## Table of maximum zone-centre phonon frequency without LO shift, density and basal-plane Drude plasma energy, crystals that contain ruthenium

The table holds calculated maximum zone-centre phonon frequency without LO shift, density and basal-plane Drude plasma energy of 7 crystals that contain ruthenium. Method: r2SCAN. Program: unnamed code.

| crystal | structure | max. phonon at Γ, no LO shift (cm⁻¹) | density (g/cm³) | basal-plane Drude plasma energy (eV) |
|---|---|---|---|---|
| RhRu | R-3m | 205.8 | 12.45 | 9.7 |
| AgRu | R-3m | 217.2 | 11.42 | 7.9 |
| Cu2RuMo | P4/mmm | 254.2 | 10.26 | 7.1 |
| NiIrRu2 | P3m1 | 268.4 | 14.40 | 7.1 |
| AlCuIrRu | P4mm | 336.8 | 12.17 | 4.8 |
| Al2NiRu | P4/mmm | 392.1 | 7.05 | 5.2 |
| YRu2Si2 | I4/mmm | 400.6 | 6.97 | 4.2 |

- Crystals with a higher maximum zone-centre phonon frequency without LO shift mostly have a lower basal-plane Drude plasma energy.
- Al2NiRu does not follow this. Its maximum zone-centre phonon frequency without LO shift is higher than that of AlCuIrRu, 392.1 cm⁻¹ against 336.8 cm⁻¹. Yet its basal-plane Drude plasma energy is higher: 5.2 eV against 4.8 eV.
- RhRu has the highest basal-plane Drude plasma energy in the table, 9.7 eV. The lowest basal-plane Drude plasma energy belongs to YRu2Si2, with 4.2 eV.